Band gaps for crystals of space group R-3

The table gives band gaps for 15 crystals of space group R-3, calculated with WC in FLEUR MaX-R8.1. The structures had been relaxed beforehand with PBE. The column of mean atomic mass needs no calculation, only the formula.

\begin{tabular}{lrr}
\hline
crystal & mean atomic mass (u) & band gap (eV) \\
\hline
La2ScAlO6 & 45 & 4.27 \\
CdSnF6 & 43 & 3.82 \\
Ba2LaTaO6 & 69 & 3.62 \\
CaSnBi2O6 & 67 & 2.77 \\
La2HfPbO6 & 76 & 2.50 \\
La2TiPbO6 & 63 & 2.16 \\
ScIn3O6 & 49 & 1.78 \\
SiSn3O8 & 43 & 1.01 \\
MoPbH2O6 & 40 & 0.88 \\
Sn & 119 & 0.00 \\
La2CuSnO6 & 56 & 0.00 \\
Cr2Te3 & 97 & 0.00 \\
Li8TaO6 & 22 & 0.00 \\
Li8NbO6 & 16 & 0.00 \\
Co2Te3 & 100 & 0.00 \\
\hline
\end{tabular}

Taking the 5 crystals that contain lanthanum, the band gap averages 2.51 eV, against 1.03 eV for the remainder. No clear pattern links the mean atomic mass to the band gap among these crystals.

Band gaps calculated with WC are usually smaller than measured ones.